Each row of the table is one of 16 films with (110) faces that contain nickel, and the columns give the work function and density of states near the Fermi level. These values were obtained by calculation with PBEsol in VASP 6.6.1. The structures used here were relaxed beforehand with PBE, another method.

| crystal | crystal structure | film | work function (eV) | DOS within 0.2 eV of the Fermi level (states/eV per atom) |
|---|---|---|---|---|
| NiMo(110) | P4/nmm | 11.1 Å | 4.96 | 1.299 |
| VNi2(110) | Immm | 10.3 Å | 4.95 | 0.986 |
| Ni2Cu2Ag2AuSn(110) | – | 9 Å, Au at the surface | 4.74 | 0.485 |
| MnFe2Ni(110) | Pmmm | 4.1 Å | 4.31 | 1.133 |
| Mg2Al5Ni7(110) | – | 14 Å, Mg at the surface | 4.08 | 0.445 |
| NiSiGe(110) | half-Heusler | 9.9 Å | 4.77 | 0.355 |
| Ni2Si(110) | antifluorite | 13.2 Å | 4.95 | 0.584 |
| Ni2AuIr(110) | Pmmm | 8.7 Å | 5.36 | 1.525 |
| CoNi2CuSi4(110) | – | 9 Å, Cu at the surface | 4.73 | 0.303 |
| NiCuIrRu(110) | Pmm2 | 8.7 Å | 5.23 | 1.171 |
| NiCuAgSn(110) | – | 9 Å, Sn at the surface | 4.46 | 0.462 |
| TaAlNiRu(110) | P4mm | 8.6 Å | 4.51 | 0.756 |
| BeFeNi2(110) | P4/mmm | 7.2 Å | 4.86 | 0.777 |
| Ni2PdPt(110) | Pmmm | 8.7 Å | 5.31 | 1.693 |
| MnNiSb(110) | half-Heusler | 10.4 Å | 4.55 | 0.370 |
| LiAl2Ni(110) | Heusler | 6.2 Å | 3.94 | 0.419 |

Sort the rows by work function and the density of states near the Fermi level mostly climbs along with it, so a larger work function usually means a higher density of states near the Fermi level. Not every pair follows this rule. NiSiGe(110) has a larger work function than MnFe2Ni(110) (4.77 eV against 4.31 eV), yet its density of states near the Fermi level is lower: 0.355 states/eV per atom against 1.133 states/eV per atom. Of all the crystals listed, Ni2AuIr(110) has the largest work function and LiAl2Ni(110) the smallest work function, with 5.36 eV and 3.94 eV.